# Lattice parameter c and mean nearest-neighbour distance computed for crystals of space group P31m

Below are the lattice parameter c and mean nearest-neighbour distance of 16 crystals of space group P31m. The calculations used PBE as implemented in CP2K 2026.2.

| crystal | c (Å) | mean nearest-neighbour distance (Å) |
|---|---|---|
| B6SbP2N3 | 5.041 | 1.74 |
| TaSi5C6 | 5.049 | 1.90 |
| TiSi5C6 | 5.072 | 1.90 |
| B6Sb2PN3 | 5.223 | 1.77 |
| Al3Ga2InN6 | 5.258 | 1.94 |
| PtSn2 | 5.775 | 2.76 |
| SiGe2Pb3C6 | 5.799 | 2.02 |
| PtPb2 | 6.230 | 2.87 |
| PtBi2 | 6.363 | 2.83 |
| Al5GaP6 | 6.396 | 2.38 |
| Al3Ga2InP6 | 6.476 | 2.40 |
| Si6GeSn5 | 6.977 | 2.55 |
| GaIn5As3P3 | 6.989 | 2.55 |
| SiGe6Sn5 | 7.111 | 2.58 |
| Al5InSb6 | 7.320 | 2.71 |
| Cd6Te5Se | 7.623 | 2.81 |

The lattice parameter c and the mean nearest-neighbour distance tend to rise together: a larger lattice parameter c usually comes with a larger mean nearest-neighbour distance. The tendency does not hold for Al3Ga2InP6 and PtSn2. Although Al3Ga2InP6 has a larger lattice parameter c (6.476 Å against 5.775 Å), its mean nearest-neighbour distance of 2.40 Å is smaller than the 2.76 Å of PtSn2. Also compare GaIn5As3P3 with PtPb2. Although the lattice parameter c of GaIn5As3P3 is larger (6.989 Å versus 6.230 Å), its mean nearest-neighbour distance is smaller (2.55 Å versus 2.87 Å). The lattice parameter c hardly separates PtSn2 (5.775 Å) from SiGe2Pb3C6 (5.799 Å). Their mean nearest-neighbour distances, 2.76 Å and 2.02 Å, are clearly apart. The mean nearest-neighbour distance is largest for PtPb2, at 2.87 Å, and smallest for B6SbP2N3, at 1.74 Å.